### Results for films that contain selenium: ionisation energy and minimum direct gap

Using the unnamed code at the r2SCAN level, we calculated the ionisation energy and minimum direct gap of 10 films that contain selenium. The results are tabulated below. Structural relaxation was carried out separately, using PBEsol, before the properties were calculated.

| crystal | crystal structure | film | ionisation energy (eV) | minimum direct gap (eV) |
|---|---|---|---|---|
| Pb4TeSe2S(110) | P4mm | 12.3 Å | 4.5 | 1.0 |
| ZnHg4Te4Se(11-20) | R3m | 4.5 Å | 5.3 | 1.7 |
| Bi2Se3(010) | Pnma | 8.2 Å | 5.7 | 1.6 |
| HfSe2(001) | P2_1/c | 16.2 Å | 5.6 | 1.3 |
| Zn4Se3S(11-20) | R3m | 7.9 Å | 6.1 | 2.6 |
| PbSe(110) | rock salt | 13.1 Å | 4.8 | 1.1 |
| Mg5Se2S3(010) | Cm | 6.1 Å | 6.2 | 3.4 |
| ZnHgTeSe(11-20) | R3m | 6.5 Å | 5.5 | 1.3 |
| Bi2SeO2(100) | I4/mmm | 7.7 Å | 5.0 | 1.9 |
| GeSe2(110) | Pa-3 | 9.6 Å | 4.7 | 0.9 |

Mg5Se2S3(010) tops the table for minimum direct gap with 3.4 eV, while GeSe2(110) comes last with 0.9 eV. On the whole, the minimum direct gap tends to rise with the ionisation energy. HfSe2(001) and Bi2SeO2(100) go against this tendency. HfSe2(001) has the higher ionisation energy (5.6 eV against 5.0 eV), yet its minimum direct gap is smaller (1.3 eV against 1.9 eV). The mean minimum direct gap is 2.3 eV among the 3 crystals that contain sulfur and 1.4 eV among the rest.